## Table of calculated elastic constant C44 and formation energy for crystals of space group P4/nmm

We calculated the elastic constant C44 and formation energy of 12 crystals of space group P4/nmm using PBEsol as implemented in VASP 6.6.1, and the results are collected in the following table.

| crystal | C44 (GPa) | formation energy (eV/atom) |
|---|---|---|
| WSiAs | 99.2 | -0.1437 |
| TiAu | 100.8 | -0.4742 |
| LiBeAs | 35.9 | -0.4930 |
| NbSiAs | 74.7 | -0.6852 |
| HfTaN | 56.0 | -0.8831 |
| TiCu | 95.5 | -0.1434 |
| TaPd | 122.4 | -0.3722 |
| ZrSiSe | 88.9 | -1.1803 |
| LaGaRu | 4.9 | -0.5127 |
| TiSiSe | 97.6 | -0.9611 |
| MgTlBi | 3.6 | -0.1657 |
| NiIrGe | 9.8 | -0.1857 |

No systematic connection between the formation energy and the elastic constant C44 is apparent in these data.